### Densities of states near the Fermi level for a set of crystals that contain antimony

Below are the densities of states near the Fermi level of 6 crystals that contain antimony. They come from PBE calculations in SIESTA. We used structures relaxed with PBEsol. The mean atomic mass comes from the chemical formula, not from the calculations.

```json
[
  {"crystal": "AlGa3Sb2N2 (Cmm2)", "mean atomic mass (u)": 63.46, "DOS within 0.2 eV of the Fermi level (states/eV per atom)": 0.27},
  {"crystal": "ZrZn4Sb2As2 (P4/mmm)", "mean atomic mass (u)": 82.90, "DOS within 0.2 eV of the Fermi level (states/eV per atom)": 0.29},
  {"crystal": "SrAg4SbP (R3m)", "mean atomic mass (u)": 95.98, "DOS within 0.2 eV of the Fermi level (states/eV per atom)": 0.15},
  {"crystal": "CoSb2 (Pnnm)", "mean atomic mass (u)": 100.82, "DOS within 0.2 eV of the Fermi level (states/eV per atom)": 0.31},
  {"crystal": "Ag3Rh3Sb2 (P4mm)", "mean atomic mass (u)": 109.48, "DOS within 0.2 eV of the Fermi level (states/eV per atom)": 0.58},
  {"crystal": "ZrHfRu2Sb2 (R3m)", "mean atomic mass (u)": 119.23, "DOS within 0.2 eV of the Fermi level (states/eV per atom)": 1.29}
]
```

The density of states near the Fermi level ranges from 0.15 states/eV per atom for SrAg4SbP to 1.29 states/eV per atom for ZrHfRu2Sb2. Mean atomic mass and density of states near the Fermi level mostly rise together. A higher mean atomic mass usually comes with a higher density of states near the Fermi level. Compare SrAg4SbP with AlGa3Sb2N2. The mean atomic mass of SrAg4SbP is higher, at 95.98 u against 63.46 u. But its density of states near the Fermi level is lower, at 0.15 states/eV per atom against 0.27 states/eV per atom.